For 6 films with (100) faces, the maximum atomic spin moment and density of states near the Fermi level were calculated with VASP 6.6.1 at the r2SCAN level. The results are given in the table.

```
crystal          crystal structure    film  max. spin moment of an atom (μB)  DOS within 0.2 eV of the Fermi level (states/eV per atom)
TiNbO4(100)                  I-4m2   3.9 Å                             0.001                                                      0.401
Ni4Pd(100)                    C2/m  10.8 Å                             0.887                                                      1.034
VO2(100)                      Pnma   9.3 Å                             1.263                                                      0.305
CrO2(100)                 P4_2/mnm   6.6 Å                             2.485                                                      0.384
NbCrO4(100)                  I-4m2   5.8 Å                             2.813                                                      0.088
Sr2FeCuSO3(100)             P4/nmm   9.6 Å                             4.049                                                      0.112
```

Among the crystals listed, the maximum atomic spin moment is largest for Sr2FeCuSO3(100), at 4.049 μB, and smallest for TiNbO4(100), at 0.001 μB. A larger maximum atomic spin moment is, in most cases, accompanied by a lower density of states near the Fermi level. A departure from this tendency is seen for Ni4Pd(100) and TiNbO4(100). Although the maximum atomic spin moment of Ni4Pd(100) (0.887 μB) is larger than that of TiNbO4(100) (0.001 μB), its density of states near the Fermi level is higher, at 1.034 states/eV per atom against 0.401 states/eV per atom.